Below are 8 crystals that contain sulfur with their maximum zone-centre phonon frequency without LO shift, mean nearest-neighbour distance and Young's modulus. We computed them with SevenNet-l3i5+D3(BJ), using SevenNet.

```
crystal           max. phonon at Γ, no LO shift (cm⁻¹)  mean nearest-neighbour distance (Å)  Young's modulus (GPa)
TiSnSe3S (P3m1)                                 310.34                                 2.60                  45.70
LiBiSCl2 (Cmcm)                                 442.05                                 2.53                  43.91
Mg7HgSe2S6 (Cm)                                 381.17                                 2.46                  43.63
SiGeS4 (P-4m2)                                  584.26                                 2.20                  40.02
TiSiS4 (P-4m2)                                  565.37                                 2.21                  37.77
ZrHfSeS5 (Pm)                                   504.57                                 2.38                  36.08
In4TeSeS2 (Cm)                                  268.45                                 2.59                  29.36
Ga4Te2SeS (P3m1)                                270.54                                 2.51                  26.18
```

In mean nearest-neighbour distance, SiGeS4 sits at the bottom with 2.20 Å. TiSnSe3S sits at the top with 2.60 Å. A larger mean nearest-neighbour distance tends to go with a lower maximum zone-centre phonon frequency without LO shift. Not all crystals follow this. TiSnSe3S has a larger mean nearest-neighbour distance than In4TeSeS2, 2.60 Å against 2.59 Å. Its maximum zone-centre phonon frequency without LO shift, 310.34 cm⁻¹, is still higher than the 268.45 cm⁻¹ of In4TeSeS2.

Not all of these crystals may be possible to make. Some are known only from calculations.